Calculated surface energy and mean nearest-neighbour distance of films with (110) faces

This table gives the surface energy and mean nearest-neighbour distance of 16 films with (110) faces. All values were calculated with SevenNet-0 using SevenNet 0.13.0.

| crystal | crystal structure | film | surface energy (J/m²) | mean nearest-neighbour distance (Å) |
|---|---|---|---|---|
| Mg2V2O7(110) | C2/m | 15.1 Å | 0.54 | 1.80 |
| RuO2(110) | Pa-3 | 5.1 Å | 1.52 | 1.89 |
| TiCrN2(110) | P4/mmm | 4.2 Å | 1.03 | 1.90 |
| Sc4AlN5(110) | I4/mmm | 8.8 Å | 0.95 | 2.12 |
| Zr2HfCN2(110) | I4mm | 6.9 Å | 1.38 | 2.25 |
| Li2S(110) | antifluorite | 4.0 Å | 0.41 | 2.38 |
| AlCo(110) | CsCl type | 12.1 Å | 1.99 | 2.43 |
| AlAs(110) | zinc blende | 6.1 Å | 0.59 | 2.43 |
| InCuSe2(110) | I-42d | 8.2 Å | 0.29 | 2.45 |
| TiAlCoCu(110) | P4mm | 5.9 Å | 1.47 | 2.48 |
| Al3NiCuIr(110) | P4mm | 8.4 Å | 1.23 | 2.48 |
| TiAlCoRu(110) | F-43m | 6.3 Å | 1.93 | 2.48 |
| ZnNi(110) | P4/mmm | 11.3 Å | 1.40 | 2.49 |
| CoAuSb4(110) | P2/m | 12.7 Å | 0.43 | 2.53 |
| MnRh(110) | CsCl type | 12.7 Å | 1.51 | 2.59 |
| ScPdSb(110) | half-Heusler | 8.9 Å | 0.94 | 2.69 |

I could not identify a clear trend linking the mean nearest-neighbour distances to the surface energies in this set. For AlCo(110) and InCuSe2(110) I obtain nearly equal mean nearest-neighbour distances (2.43 Å and 2.45 Å) but distinctly different surface energies, namely 1.99 J/m² and 0.29 J/m². Of the crystals in the table, 4 contain cobalt. Their mean surface energy is 1.46 J/m², while that of the others is 0.98 J/m².